Below are change in volume per atom and distance to the site's neighbours for 10 iron-doped crystals. All values come from PBE calculations run in the unnamed plane-wave code.

```
crystal       crystal structure                                                                defect  change in volume (%)  mean distance to neighbours (Å)
HfMoSi2C4                  P3m1                                            Fe-doped, cell of 32 atoms                 -1.84                            1.859
Hf3Ru2                   P6_3/m                                            Fe-doped, cell of 30 atoms                 -1.12                            2.218
VCoSi              half-Heusler                                            Fe-doped, cell of 48 atoms                  0.11                            2.338
Ga4As3P                     R3m  Fe-doped, −0.5% biaxial strain in the (0001) plane, cell of 32 atoms                 -0.19                            2.370
AlGa2As3                   Imm2                                            Fe-doped, cell of 30 atoms                 -0.38                            2.428
Zr3Co2Ni2Si5               Pmm2                                            Fe-doped, cell of 24 atoms                  0.08                            2.519
MnS                        R-3m                                            Fe-doped, cell of 28 atoms                 -0.83                            2.521
MgMnTe2                   P-4m2                                            Fe-doped, cell of 32 atoms                 -0.63                            2.658
CuAuSn8                    C222                                            Fe-doped, cell of 40 atoms                 -1.04                            2.705
Al10WMo                    P312                                            Fe-doped, cell of 48 atoms                 -0.54                            2.741
```

Fe-doped Al10WMo has the largest distance to the site's neighbours in the table (2.741 Å), and Fe-doped HfMoSi2C4 has the smallest distance to the site's neighbours (1.859 Å). No consistent trend connects the distances to the site's neighbours to the changes in volume per atom in this set. The 3 crystals that contain silicon have a mean distance to the site's neighbours of 2.239 Å, the others one of 2.520 Å.